**Computed values of distance to the site's neighbours, change in volume per atom and gap between filled and empty levels in nickel-doped crystals that contain sulfur**

Below are distance to the site's neighbours, change in volume per atom and gap between filled and empty levels for 7 nickel-doped crystals that contain sulfur. Every value is a calculated result. The calculations used r2SCAN+rVV10 and were run in the unnamed code.

| crystal | crystal structure | defect | mean distance to neighbours (Å) | change in volume (%) | gap between filled and empty levels (eV) |
|---|---|---|---|---|---|
| Cu3AsS4 | Pmn2_1 | Ni-doped, cell of 32 atoms | 2.1757 | -0.49 | 0.0 |
| Cu2ZnSnS4 | I-4 | Ni-doped, cell of 40 atoms | 2.2230 | -2.15 | 0.0 |
| CuInS2 | I-42d | Ni-doped, cell of 40 atoms | 2.2492 | -2.08 | 0.0 |
| Sb2S3 | Pnma | Ni-doped, cell of 40 atoms | 2.3073 | -0.85 | 0.4 |
| SnS2 | CdI2 type | Ni-doped, cell of 27 atoms | 2.3246 | -2.17 | 1.0 |
| HfS2 | CdI2 type | Ni-doped, cell of 27 atoms | 2.3419 | -1.62 | 0.5 |
| PbS | rock salt | Ni-doped, cell of 32 atoms | 2.9238 | -0.87 | 0.3 |

Ni-doped Sb2S3 and Ni-doped SnS2 have nearly the same distance to the site's neighbours, 2.3073 Å and 2.3246 Å. Their gap between filled and empty levels differs clearly, with 0.4 eV for Ni-doped Sb2S3 and 1.0 eV for Ni-doped SnS2. The distance to the site's neighbours and the gap between filled and empty levels mostly rise together. Where the distance to the site's neighbours is larger, the gap between filled and empty levels is usually larger too. Compare Ni-doped PbS with Ni-doped SnS2. The distance to the site's neighbours is 2.9238 Å for Ni-doped PbS and 2.3246 Å for Ni-doped SnS2, so it is larger for Ni-doped PbS. The gap between filled and empty levels is 0.3 eV for Ni-doped PbS and 1.0 eV for Ni-doped SnS2, which is smaller for Ni-doped PbS.